This update covers 7 crystals that contain strontium, with the c-axis Drude plasma energy and product of resistivity and mean free path of each calculated with PBEsol in VASP 6.6.1.

| crystal | structure | c-axis Drude plasma energy (eV) | resistivity × mean free path (×10⁻¹⁶ Ω m²) |
|---|---|---|---|
| SrPd5 | P6/mmm | 5.42 | 9.78 |
| SrCd2Si2 | P-3m1 | 4.26 | 14.51 |
| SrAg2Ge2 | I4/mmm | 6.48 | 14.56 |
| BaSr2Hg3 | P-3m1 | 4.35 | 17.11 |
| SrGa4 | I4/mmm | 2.99 | 22.29 |
| SrMg2InGe | I4mm | 2.86 | 22.86 |
| SrZnSi | P6_3/mmc | 1.17 | 50.00 |

Where the product of resistivity and mean free path is larger, the c-axis Drude plasma energy is usually lower. Compare SrAg2Ge2 with SrPd5. The product of resistivity and mean free path is larger for SrAg2Ge2 (14.56 ×10⁻¹⁶ Ω m² against 9.78 ×10⁻¹⁶ Ω m²), but the c-axis Drude plasma energy of SrAg2Ge2 is higher (6.48 eV against 5.42 eV).